We use SIESTA 5.4.2 with PBEsol to calculate the density of states near the Fermi level, formation energy and volume per atom of 20 crystals of space group Pm. The table shows the results.

```
crystal        DOS within 0.2 eV of the Fermi level (states/eV per atom)  formation energy (eV/atom)  volume per atom (Å³)
CoNi3Si4                                                           0.285                       -0.60                 11.71
Ni2Cu3Ag                                                           0.630                        0.12                 11.90
Co2NiPtSi4                                                         0.275                       -0.63                 12.47
CoNi2PtSi4                                                         0.278                       -0.63                 12.56
FeCo2Pd5                                                           0.899                        0.01                 13.33
Co2Pt2Si3Ge                                                        0.230                       -0.59                 13.53
HfV3Si4                                                            0.754                       -0.53                 13.98
HfTiW2Si4                                                          0.640                       -0.43                 14.80
Pd2Pt2Si3Ge                                                        0.243                       -0.58                 15.14
ZrCoSiGe                                                           0.538                       -0.43                 15.21
Hf2V2Si3Ge                                                         0.555                       -0.56                 15.27
CoNiPd2Si2Sn2                                                      0.317                       -0.30                 15.77
ZrHfTi2Si4                                                         0.280                       -0.90                 15.89
Zr2CoCu                                                            0.897                       -0.24                 16.36
Na2H2IN                                                            0.114                       -0.51                 16.75
ZrPdSiGe                                                           0.511                       -0.53                 16.81
Zr3HfSi4                                                           0.244                       -1.02                 17.20
CdFeSb2S2                                                          0.707                       -0.19                 20.45
PdPtTe2Se2                                                         0.432                       -0.33                 21.95
TaNbSe5                                                            0.598                       -0.38                 28.01
```

Most crystals follow one pattern here: the higher the formation energy, the higher the density of states near the Fermi level. The trend breaks for CoNiPd2Si2Sn2 and HfV3Si4. Although the formation energy of CoNiPd2Si2Sn2 is higher (-0.30 eV/atom, compared with -0.53 eV/atom for HfV3Si4), the density of states near the Fermi level of CoNiPd2Si2Sn2 is lower (0.317 states/eV per atom, compared with 0.754 states/eV per atom).